### How crystals that contain barium compare in effective electron mass and band gap

None of the numbers below were measured. The effective electron mass and band gap of these 7 crystals that contain barium were calculated with PBEsol in SIESTA. These calculations start from structures that had already been relaxed with another method, PBE. Mean atomic masses need no calculations of this kind, since the formula fixes them.

```
crystal,electron mass (mₑ),band gap (eV),mean atomic mass (u)
Ba4Zr5SnO15 (Cmmm),0.898,2.994,54.57
BaSr2Hf4PbO12 (I4/mmm),0.787,3.337,71.29
BaSrTi2O6 (Imm2),0.728,2.116,41.67
Ba2TaBiO6 (R-3),0.469,2.554,76.06
Ba3ZrSn2O9 (P4/mmm),0.217,0.936,58.98
BaSn2PbO6 (P4/mmm),0.172,0.374,67.79
BaSrMg4Bi4 (P-3m1),0.032,0.398,115.81
```

Look down the table and a trend appears: crystals whose band gap is larger usually have an effective electron mass that is larger. The trend does not hold for BaSr2Hf4PbO12 and Ba4Zr5SnO15. With 3.337 eV against 2.994 eV, BaSr2Hf4PbO12 is the one whose band gap is larger, but its effective electron mass is smaller (0.787 mₑ against 0.898 mₑ). Calculations like these cannot tell us whether all of these crystals can actually be made, and some of them exist only on paper.